This table holds calculated Poisson's ratio, bulk modulus and density for 13 crystals that contain germanium. The calculations used PET-OMat-S and were run in UPET.

```json
[
  {"crystal": "VMo4Si2Ge (I4/mcm)", "Poisson's ratio": 0.2852, "bulk modulus (GPa)": 219, "density (g/cm³)": 8.1},
  {"crystal": "Pt6SiGe2 (P-6)", "Poisson's ratio": 0.4410, "bulk modulus (GPa)": 179, "density (g/cm³)": 15.9},
  {"crystal": "Ni2Pt4SiGe2 (Amm2)", "Poisson's ratio": 0.3761, "bulk modulus (GPa)": 172, "density (g/cm³)": 13.6},
  {"crystal": "PdPtGe (Pm)", "Poisson's ratio": 0.3986, "bulk modulus (GPa)": 165, "density (g/cm³)": 13.2},
  {"crystal": "Ni3PdSi3Ge (Pm)", "Poisson's ratio": 0.3375, "bulk modulus (GPa)": 147, "density (g/cm³)": 6.9},
  {"crystal": "HfTaSiGe (P2_1/m)", "Poisson's ratio": 0.3351, "bulk modulus (GPa)": 147, "density (g/cm³)": 11.3},
  {"crystal": "TiNiGe2 (Pmn2_1)", "Poisson's ratio": 0.3667, "bulk modulus (GPa)": 111, "density (g/cm³)": 7.0},
  {"crystal": "Zr4SiGe3 (Pmm2)", "Poisson's ratio": 0.2973, "bulk modulus (GPa)": 102, "density (g/cm³)": 5.9},
  {"crystal": "Si7Ge (Amm2)", "Poisson's ratio": 0.2170, "bulk modulus (GPa)": 84, "density (g/cm³)": 2.7},
  {"crystal": "CdRhGe3 (I4mm)", "Poisson's ratio": 0.4122, "bulk modulus (GPa)": 78, "density (g/cm³)": 7.5},
  {"crystal": "CaY2Ge2 (P4/mbm)", "Poisson's ratio": 0.2481, "bulk modulus (GPa)": 62, "density (g/cm³)": 4.8},
  {"crystal": "CuGeTe2 (P4/mmm)", "Poisson's ratio": 0.3274, "bulk modulus (GPa)": 55, "density (g/cm³)": 6.9},
  {"crystal": "CaGe2 (I4/mmm)", "Poisson's ratio": 0.3983, "bulk modulus (GPa)": 51, "density (g/cm³)": 4.5}
]
```

The density and the bulk modulus tend to move together in this set: crystals with a higher density usually have a higher bulk modulus. Against this trend, CuGeTe2 has a bulk modulus of 55 GPa, which is lower than the 84 GPa of Si7Ge, although its density of 6.9 g/cm³ is higher than the 2.7 g/cm³ of Si7Ge. Another exception concerns CdRhGe3 and Ni3PdSi3Ge: CdRhGe3 has the higher density (7.5 g/cm³ against 6.9 g/cm³), yet its bulk modulus of 78 GPa is lower than the 147 GPa of Ni3PdSi3Ge. In this set, Pt6SiGe2 has the highest density and Si7Ge the lowest density, with values of 15.9 g/cm³ and 2.7 g/cm³. The 3 crystals that contain platinum have a mean density of 14.2 g/cm³, the others a mean of 6.6 g/cm³.